Crystals of two elements: Young's modulus, elastic constant C12 and elastic constant C33

We calculated the Young's modulus, elastic constant C12 and elastic constant C33 of 21 crystals of two elements with EAM, using LAMMPS, and the results are listed below.

```
crystal	Young's modulus (GPa)	C12 (GPa)	C33 (GPa)
Pd2Pt7 (P-31m)	178.58	241.2	379
WMo3 (P4/mmm)	344.36	220.5	484
TaMo2 (P-3m1)	271.82	174.5	394
FePd9 (P-6m2)	138.64	170.3	278
CoPt (P4/mmm)	182.95	165.9	262
TiW4 (R-3m)	322.90	159.8	417
FeNi9 (P-6m2)	175.74	139.6	246
Co3Pd (R-3m)	160.41	135.3	298
AuPd (P4/mmm)	105.69	130.7	200
Ta3Mo (P4/mmm)	202.57	130.6	274
Au5Pd3 (P4mm)	96.95	130.4	200
CoAg (WC type)	124.29	130.1	202
CoAg (NiAs type)	133.88	129.3	232
Ni3Pd (P-3m1)	146.59	124.5	221
Co3Cu (R-3m)	161.65	116.5	283
CuAg3 (I4/mmm)	97.49	108.5	144
Ni2Cu5 (R-3m)	155.06	106.8	281
FeCu (R-3m)	95.54	101.5	243
NiAg (R-3m)	101.23	100.7	200
Al5Ni (R-3c)	107.11	80.9	198
Al3Co (R-3m)	90.30	55.2	177
```

Crystals with a higher elastic constant C33 tend to have a higher Young's modulus as well, though not in every case. The tendency does not hold for FeCu and Al5Ni. The elastic constant C33 of FeCu is 243 GPa and that of Al5Ni is 198 GPa, but the Young's modulus of FeCu (95.54 GPa) is lower than that of Al5Ni (107.11 GPa). Co3Pd is also an exception when compared with CoPt. Its elastic constant C33 is higher, 298 GPa compared with 262 GPa, while its Young's modulus is lower, 160.41 GPa compared with 182.95 GPa. WMo3 comes out on top in Young's modulus, at 344.36 GPa, while Al3Co sits at the bottom with 90.30 GPa.